Distance to the site's neighbours and maximum gap near the Fermi level for a set of point defects in crystals that contain strontium

In the unnamed code, we ran PBEsol calculations on 18 point defects in crystals that contain strontium. The table holds the resulting distance to the site's neighbours and maximum gap near the Fermi level.

```
crystal     crystal structure                      defect  mean distance to neighbours (Å)  max. gap near the Fermi level (eV)
Sr3V2O8                  R-3m                    12.5% Sn                           1.9354                               3.470
SrZrO3                   Pnma   S-doped, cell of 40 atoms                           2.4128                               3.200
SrBiClO2                 Cmcm                      25% Se                           3.5954                               2.706
SrSc2O4                  Cmcm   Y-doped, cell of 42 atoms                           2.3540                               2.628
SrO2                     Cmcm                    12.5% Ba                           2.6209                               2.559
SrCaTi2O6               I-42m  Bi-doped, cell of 40 atoms                           2.5410                               2.418
Sr2SnO4                  Cmce  Pb-doped, cell of 28 atoms                           2.1545                               2.401
Sr2TiGeO6               Fm-3m   N-doped, cell of 40 atoms                           1.9040                               2.256
BaSr2Ti3O9              P-3m1  Sc-doped, cell of 30 atoms                           2.0546                               2.184
Ba3SrTa2O9             P6_3/m  Se-doped, cell of 30 atoms                           2.7796                               2.152
SrTiO3       cubic perovskite   F-doped, cell of 40 atoms                           2.0567                               1.949
Sr5TeSe4                 I4/m   S-doped, cell of 40 atoms                           3.0673                               1.907
SrCuSeF                P4/nmm                      25% Na                           2.3125                               1.356
SrTaNO2                  C2/m  La-doped, cell of 40 atoms                           2.8062                               1.292
BaSrTi2O6                Pmm2  Fe-doped, cell of 40 atoms                           1.9048                               0.678
SrCu2S2                I4/mmm   N-doped, cell of 25 atoms                           2.0067                               0.615
SrCaZn4P4                C2/m  Al-doped, cell of 30 atoms                           2.3897                               0.612
SrEuMg4Sb4               P2/m                    12.5% Ge                           2.7106                               0.205
```

The distance to the site's neighbours and the maximum gap near the Fermi level vary here without any evident relation to each other. Compare N-doped Sr2TiGeO6 and Fe-doped BaSrTi2O6. Their distance to the site's neighbours is almost equal, at 1.9040 Å and 1.9048 Å, while the maximum gap near the Fermi level is 2.256 eV for N-doped Sr2TiGeO6 and 0.678 eV for Fe-doped BaSrTi2O6.